The table below lists the electron affinity and band gap of 13 films with (11-20) faces that contain tellurium, calculated with PBE in SIESTA. Before these calculations, all structures had been relaxed with PBEsol.

| crystal | crystal structure | film | electron affinity (eV) | band gap (eV) |
|---|---|---|---|---|
| MnZnTe2(11-20) | R3m | 4.3 Å | 3.95 | 0.742 |
| MnCdTe2(11-20) | P3m1 | 9.0 Å | 4.25 | 0.573 |
| MgHgTeSe(11-20) | R3m | 11.1 Å | 4.09 | 1.268 |
| Sc2Tl5Bi3Te10(11-20) | – | 11 Å, Sc at the surface | 3.94 | 0.484 |
| Zn2TeS(11-20) | R3m | 4.0 Å | 2.60 | 3.144 |
| MgCd3Te2S2(11-20) | R3m | 6.5 Å | 3.61 | 1.912 |
| MgZnTe2(11-20) | R3m | 4.4 Å | 2.59 | 2.993 |
| MgZnHgTe3(11-20) | P3m1 | 9.0 Å | 3.48 | 1.782 |
| Cd5TeSeS3(11-20) | R3m | 8.5 Å | 3.87 | 1.653 |
| Lu2Tl5Bi3Te10(11-20) | – | 11 Å, Lu at the surface | 3.86 | 0.429 |
| CdSiTeC(11-20) | P3m1 | 3.9 Å | 3.53 | 1.519 |
| CdHg2Te3(11-20) | P3m1 | 9.2 Å | 3.89 | 1.144 |
| Zn5TeSe2S2(11-20) | R3m | 4.0 Å | 2.42 | 3.241 |

Crystals with a larger electron affinity mostly have a smaller band gap. This does not hold for MgHgTeSe(11-20) and Lu2Tl5Bi3Te10(11-20). The electron affinity of MgHgTeSe(11-20) is larger (4.09 eV against 3.86 eV), while its band gap is larger (1.268 eV against 0.429 eV). For electron affinity, the extremes are MnCdTe2(11-20) with 4.25 eV and Zn5TeSe2S2(11-20) with 2.42 eV.